**Crystals of four elements: formation energy, volume per atom and maximum atomic spin moment**

This table lists the formation energy, volume per atom and maximum atomic spin moment of 8 crystals of four elements, which I calculated with PBE+U in VASP 6.6.1. The mean atomic mass follows from the chemical formula alone, so it is not a computed result.

```
crystal       structure  formation energy (eV/atom)  mean atomic mass (u)  volume per atom (Å³)  max. spin moment of an atom (μB)
Ba2Sr2Mn3F14      P-62m                       -3.65                    42                 15.53                               4.7
Ba3Ti4Mn2O15       C2/m                       -3.07                    40                 12.93                               3.3
SrEu2Ge3O9         C2/c                       -2.71                    50                 16.59                               6.7
BaMnP2O8          P-3m1                       -2.70                    32                 14.23                               3.1
GaNiAg2F7          Imma                       -2.17                    43                 13.68                               1.8
Ba2SrNi2O5         Immm                       -2.17                    56                 16.10                               1.7
RbVAs2O8            R-3                       -1.92                    35                 16.63                               0.0
Cr2NiPtO6          Cmmm                       -1.62                    45                 11.07                               2.9
```

Of all the crystals here, SrEu2Ge3O9 has the largest maximum atomic spin moment (6.7 μB) and RbVAs2O8 the smallest maximum atomic spin moment (0.0 μB). As a rule, the formation energy is lower where the maximum atomic spin moment is larger, though not in every case.

Compare Cr2NiPtO6 with Ba2SrNi2O5. With 2.9 μB against 1.7 μB, Cr2NiPtO6 has a larger maximum atomic spin moment, yet its formation energy of -1.62 eV/atom is higher than the -2.17 eV/atom of Ba2SrNi2O5. Averaged over the 3 crystals that contain strontium, the maximum atomic spin moment is 4.4 μB. For the rest it is 2.2 μB.